# Table of lattice parameter c and Poisson's ratio for a set of crystals of space group P2_1/m

For 6 crystals of space group P2_1/m, the lattice parameter c and Poisson's ratio have been calculated with PBE, using the unnamed code. The results are collected in the table below.

| crystal | c (Å) | Poisson's ratio |
|---|---|---|
| Sb2Te2Se | 10.87 | 0.2099 |
| Sb2Te2S | 10.99 | 0.2311 |
| Ba2Cd2BiAsF2 | 9.82 | 0.2852 |
| Ni3PdSi4 | 7.85 | 0.3021 |
| BeAlGaO4 | 7.73 | 0.3299 |
| NiPd2IrGe2 | 7.44 | 0.3822 |

At the upper end of the range, NiPd2IrGe2 reaches a Poisson's ratio of 0.3822. At the lower end stands Sb2Te2Se, with 0.2099. Where the lattice parameter c is larger, the Poisson's ratio is usually lower. One departure from the trend concerns Sb2Te2S and Sb2Te2Se. With a lattice parameter c of 10.99 Å, Sb2Te2S lies above Sb2Te2Se at 10.87 Å, but its Poisson's ratio, 0.2311, is higher than that of Sb2Te2Se, 0.2099.